For this exercise, the density, formation energy and volume per atom of 12 crystals of three elements were calculated with revTPSS, using VASP, and collected in the table below.

| crystal | structure | density (g/cm³) | formation energy (eV/atom) | volume per atom (Å³) |
|---|---|---|---|---|
| B2PN | P3m1 | 3.2 | -0.218 | 8.772 |
| Mg3SeO2 | P-3m1 | 4.0 | -1.999 | 12.875 |
| TiSi3O8 | C2/m | 4.2 | -2.749 | 8.564 |
| GaInP2 | P3m1 | 4.4 | -0.220 | 23.015 |
| ScGaN2 | P3m1 | 4.5 | -0.993 | 13.088 |
| CrWO6 | P4mm | 5.1 | -1.599 | 13.536 |
| LaZn3Si2 | P6/mmm | 6.2 | -0.234 | 17.363 |
| LaFeO3 | R3m | 6.7 | -2.394 | 12.079 |
| GaInO3 | cubic perovskite | 7.0 | -1.180 | 11.039 |
| ZrMoN2 | P4/mmm | 8.1 | -0.972 | 11.054 |
| NbWC2 | Pmm2 | 11.4 | -0.203 | 10.946 |
| AgIrW2 | Pmm2 | 18.4 | 0.235 | 15.061 |

- In this set, the volume per atom ranged from 8.564 Å³ for TiSi3O8 to 23.015 Å³ for GaInP2.
- Comparing the columns for volume per atom and formation energy revealed no clear tendency in either direction.
- The 3 crystals that contain gallium had a mean volume per atom of 15.714 Å³, against 12.250 Å³ for the rest.